**Calculated values of minimum direct gap and formation energy: crystals that contain indium**

This entry collects minimum direct gap and formation energy for 10 crystals that contain indium. The values come from PBEsol calculations carried out in SIESTA. The mean atomic mass column is derived from the formula, not from the calculations.

| crystal | minimum direct gap (eV) | formation energy (eV/atom) | mean atomic mass (u) |
|---|---|---|---|
| Ca3In2As4 (Pnnm) | 0.2 | -0.8703 | 72.2 |
| Ga2In3As2P3 (Imm2) | 0.4 | -0.2410 | 72.7 |
| GaInCu2S4 (I-4) | 0.6 | -0.6148 | 55.0 |
| Zn2InCuS4 (I-42m) | 0.9 | -0.6674 | 54.7 |
| LaNb2InO7 (I-4m2) | 1.0 | -2.7411 | 50.1 |
| Al4InSb5 (Cm) | 1.1 | -0.1233 | 83.2 |
| Al2InAs2P (Imm2) | 1.4 | -0.3771 | 58.3 |
| AlInP2 (Cm) | 1.6 | -0.3755 | 50.9 |
| KInF4 (I-4m2) | 3.8 | -2.5354 | 38.3 |
| Na3InF6 (Fm-3m) | 4.7 | -2.6630 | 29.8 |

The minimum direct gap ranges from 0.2 eV for Ca3In2As4 to 4.7 eV for Na3InF6. The mean atomic mass and the minimum direct gap tend to move in opposite directions across the table. Al4InSb5 does not follow this pattern: its minimum direct gap is larger than that of GaInCu2S4 (1.1 eV against 0.6 eV), yet its mean atomic mass is higher (83.2 u against 55.0 u). Averaged over the 3 crystals that contain arsenic, the minimum direct gap is 0.7 eV, compared with 2.0 eV for the others.